This table gives the volume per atom and density of 8 crystals that contain phosphorus. The figures were calculated, using PBE+D3 within SIESTA 5.4.2. Bear in mind that the mean atomic mass is a property of the formula alone and not an output of the calculations.

```
crystal               mean atomic mass (u)  volume per atom (Å³)  density (g/cm³)
Ga2InSb2P (P3m1)                        88                 28.58            5.120
GaIn4As2P3 (R3m)                        77                 26.47            4.841
ZnGeAsP (I2_12_12_1)                    61                 21.86            4.633
CdP2 (I4_122)                           58                 22.39            4.311
ZnCdP4 (F222)                           50                 20.46            4.082
Al2Ga2As3P (Amm2)                       56                 22.93            4.066
AlGaIn2P4 (P-42m)                       56                 23.43            3.988
NaZnP (P4/nmm)                          40                 18.28            3.614
```

- The density and the mean atomic mass tend to rise together: a higher density mostly goes with a higher mean atomic mass.
- The trend does not hold for ZnCdP4 and AlGaIn2P4. Although the density of ZnCdP4 is higher (4.082 g/cm³ against 3.988 g/cm³), its mean atomic mass of 50 u is lower than the 56 u of AlGaIn2P4.
- Density is the mean atomic mass divided by the volume per atom. With the mass in u and the volume in Å³, multiplying by 1.6605 gives g/cm³.
- If we separate out the 3 crystals that contain indium, their mean density comes to 4.650 g/cm³, compared with 4.141 g/cm³ for the rest.
- The highest density in the table belongs to Ga2InSb2P, at 5.120 g/cm³, and the lowest to NaZnP, at 3.614 g/cm³.